Calculated effective hole mass and band gap of crystals that contain indium

We look at 6 crystals that contain indium. The table gives their effective hole mass and band gap. The values were calculated in FLEUR MaX-R8.1 with LDA. The atomic positions and cells had already been relaxed with PBEsol.

```
crystal           hole mass (mₑ)  band gap (eV)
ScIn2N3 (P-3m1)            0.404           1.24
Sc2AlInN4 (Cm)             0.513           1.22
InGaZnO4 (R3m)             1.043           1.21
Lu2InN3 (P-3m1)            0.394           1.03
InBN2 (P3m1)               0.393           0.85
Sc2AlInN4 (Pmmm)           0.383           0.75
```

Sort the crystals by band gap. The effective hole mass then mostly grows as well. So a larger band gap tends to mean a larger effective hole mass. ScIn2N3 has a larger band gap than InGaZnO4 (1.24 eV against 1.21 eV). Yet its effective hole mass is smaller: 0.404 mₑ against 1.043 mₑ. Compare Sc2AlInN4 (Cm) with InGaZnO4. The band gap is almost equal, 1.22 eV and 1.21 eV. But the effective hole mass is 0.513 mₑ for Sc2AlInN4 (Cm) and 1.043 mₑ for InGaZnO4. The band gap ranges from 0.75 eV for Sc2AlInN4 (Pmmm) to 1.24 eV for ScIn2N3.